**Crystals of two elements and their density, formation energy and volume per atom**

Calculations with AM05 in VASP provided the density, formation energy and volume per atom for the 12 crystals of two elements in the following table. Unlike the other columns, the mean atomic mass follows from the formula alone and was not calculated.

| crystal | density (g/cm³) | mean atomic mass (u) | formation energy (eV/atom) | volume per atom (Å³) |
|---|---|---|---|---|
| MnNi3 (Cu3Au type) | 8.948 | 58 | -0.08 | 10.72 |
| YCo5 (P6/mmm) | 8.122 | 64 | -0.07 | 13.07 |
| Al3Cu (I4/mmm) | 4.065 | 36 | -0.04 | 14.76 |
| RhGe (Pnma) | 9.874 | 88 | -0.59 | 14.76 |
| PtSi (Pnma) | 12.543 | 112 | -0.75 | 14.77 |
| W5Mo3 (R32) | 15.894 | 151 | 0.09 | 15.76 |
| Ti3W5 (R32) | 13.956 | 133 | 0.07 | 15.81 |
| Ga12W (Im-3) | 7.933 | 79 | -0.04 | 16.43 |
| Au3Sb (Pmm2) | 15.561 | 178 | 0.06 | 19.01 |
| In3Fe (P4_2/mnm) | 8.148 | 100 | 0.02 | 20.39 |
| LaIn2 (Imma) | 7.462 | 123 | -0.55 | 27.34 |
| SiTe2 (P4_12_12) | 4.737 | 94 | 0.03 | 33.10 |

The density ranges from 4.065 g/cm³ for Al3Cu to 15.894 g/cm³ for W5Mo3. On the whole, the mean atomic mass follows the density, with a higher density usually accompanied by a higher mean atomic mass.

For MnNi3 and LaIn2, the tendency is reversed. Although MnNi3 has the higher density (8.948 g/cm³ against 7.462 g/cm³), its mean atomic mass of 58 u is lower than that of LaIn2, 123 u. More room per atom explains the result: LaIn2 has 27.34 Å³ per atom and MnNi3 only 10.72 Å³, so LaIn2 is the less dense crystal despite its heavier atoms.